**Table of mean nearest-neighbour distance, band gap and energy above the bulk for sheets that contain thallium**

For 10 sheets that contain thallium we give the mean nearest-neighbour distance, band gap and energy above the bulk. All values were computed with rev-vdW-DF2 using VASP.

```
crystal             form  mean nearest-neighbour distance (Å)  band gap (eV)  energy above the bulk (J/m²)
TlF             3 layers                                2.472          3.098                         0.232
AlTlBr4         2 layers                                2.627          2.590                         0.231
Al2InTlBr8  single layer                                2.632          2.364                         0.233
TlI             4 layers                                3.319          2.080                         0.332
LuTlPI          2 layers                                2.862          1.438                         0.272
Tl4O3           2 layers                                2.379          0.976                         0.310
Tl2O            3 layers                                2.552          0.833                         0.294
TlAuI4      single layer                                2.817          0.696                         0.225
GaTlTeSe        2 layers                                2.689          0.281                         0.360
Tl3As5O9        2 layers                                1.939          0.000                         1.330
```

TlI has the largest mean nearest-neighbour distance in the table (3.319 Å) and Tl3As5O9 the smallest (1.939 Å). The energy above the bulk does not follow the mean nearest-neighbour distance in any evident way in these data.